Below are the mean nearest-neighbour distance and surface energy of 7 films that contain titanium, as calculated using PET-MAD-S 1.6 in UPET.

```
crystal	crystal structure	film	mean nearest-neighbour distance (Å)	surface energy (J/m²)
TiSi(001)	Pnma	5.0 Å	2.455	2.51
TiPtSi2(100)	Pmn2_1	4.0 Å	2.432	1.30
TiRu2(001)	I4_1/amd	17.6 Å	2.626	2.52
HfTiS4(010)	Cmmm	12.6 Å	2.398	0.36
Ti2Ga(10-10)	P6_3/mmc	15.5 Å	2.628	2.27
TiO2(101)	rutile	12.5 Å	1.871	1.28
Hf3TiC4(110)	P4/mmm	6.8 Å	2.209	1.86
```

Ti2Ga(10-10) shows the largest mean nearest-neighbour distance in the table, at 2.628 Å, whilst TiO2(101) shows the smallest, at 1.871 Å. Crystals whose surface energy is higher mostly show a larger mean nearest-neighbour distance as well.

Compare TiSi(001) with Ti2Ga(10-10): surface energy 2.51 J/m² against 2.27 J/m², mean nearest-neighbour distance 2.455 Å against 2.628 Å. Here the higher surface energy comes with a smaller mean nearest-neighbour distance, contrary to the tendency. TiPtSi2(100) and TiO2(101) are almost level on surface energy, at 1.30 J/m² and 1.28 J/m², yet the mean nearest-neighbour distance is 2.432 Å for the one and 1.871 Å for the other.